We start from a table of 9 films that contain palladium. For each one it gives the density of states near the Fermi level and work function, as calculated with PBE in SIESTA. The structures were not relaxed with the same method: that step was done earlier with PBEsol.

| crystal | crystal structure | film | DOS within 0.2 eV of the Fermi level (states/eV per atom) | work function (eV) |
|---|---|---|---|---|
| BaPd2As2(100) | I4/mmm | 4.5 Å | 0.546 | 3.08 |
| Hf2Pd(100) | – | 8 Å, Pd at the surface | 0.770 | 3.18 |
| Co2Pd3(001) | – | 10 Å, Co at the surface | 1.249 | 4.00 |
| InPd2Sb(100) | Pmn2_1 | 3.9 Å | 0.689 | 4.11 |
| NiPdSi4(11-20) | R-3m | 3.9 Å | 0.358 | 4.36 |
| Pd2SiGe(100) | Pmn2_1 | 5.1 Å | 0.369 | 4.41 |
| InNi6Pd(110) | – | 8 Å, In at the surface | 1.508 | 4.45 |
| Fe3Pd(110) | Fm-3m | 6.2 Å | 0.977 | 4.47 |
| PdTeSe(11-20) | P3m1 | 9.7 Å | 0.309 | 4.55 |

The highest density of states near the Fermi level in the table is that of InNi6Pd(110), at 1.508 states/eV per atom. At the other end stands PdTeSe(11-20), with 0.309 states/eV per atom. Comparing the density of states near the Fermi level and the work function column, we find no clear trend between them.